The numbers below are calculated, not measured: mean nearest-neighbour distance, maximum zone-centre phonon frequency without LO shift and elastic constant C44 for 7 crystals that contain tantalum, obtained with MACE-MPA-0 in MACE.

```json
[
  {"crystal": "TaSi2C3", "structure": "P3m1", "mean nearest-neighbour distance (Å)": 1.9513, "max. phonon at Γ, no LO shift (cm⁻¹)": 785, "C44 (GPa)": 57},
  {"crystal": "TiTaNb2C4", "structure": "P4/mmm", "mean nearest-neighbour distance (Å)": 2.2261, "max. phonon at Γ, no LO shift (cm⁻¹)": 568, "C44 (GPa)": 172},
  {"crystal": "TaCoNi3Ge", "structure": "P3m1", "mean nearest-neighbour distance (Å)": 2.3927, "max. phonon at Γ, no LO shift (cm⁻¹)": 286, "C44 (GPa)": 43},
  {"crystal": "TaCu5", "structure": "R-3c", "mean nearest-neighbour distance (Å)": 2.5873, "max. phonon at Γ, no LO shift (cm⁻¹)": 209, "C44 (GPa)": 31},
  {"crystal": "Ta3SnSe6", "structure": "P6_3/mcm", "mean nearest-neighbour distance (Å)": 2.6498, "max. phonon at Γ, no LO shift (cm⁻¹)": 241, "C44 (GPa)": 24},
  {"crystal": "TaAlAgRu", "structure": "F-43m", "mean nearest-neighbour distance (Å)": 2.7386, "max. phonon at Γ, no LO shift (cm⁻¹)": 235, "C44 (GPa)": 57},
  {"crystal": "TaAs2", "structure": "I4/mmm", "mean nearest-neighbour distance (Å)": 2.7687, "max. phonon at Γ, no LO shift (cm⁻¹)": 200, "C44 (GPa)": 88}
]
```

Looking down the columns, crystals with a larger mean nearest-neighbour distance usually show a lower maximum zone-centre phonon frequency without LO shift. For Ta3SnSe6 and TaCu5, the mean nearest-neighbour distance is 2.6498 Å and 2.5873 Å, and the maximum zone-centre phonon frequency without LO shift is 241 cm⁻¹ and 209 cm⁻¹. Here the crystal with the larger mean nearest-neighbour distance has the higher maximum zone-centre phonon frequency without LO shift, against the tendency. The largest mean nearest-neighbour distance in the table belongs to TaAs2 (2.7687 Å). The smallest belongs to TaSi2C3 (1.9513 Å). These numbers do not show which of the crystals can be made. Some of them have so far only been described on paper.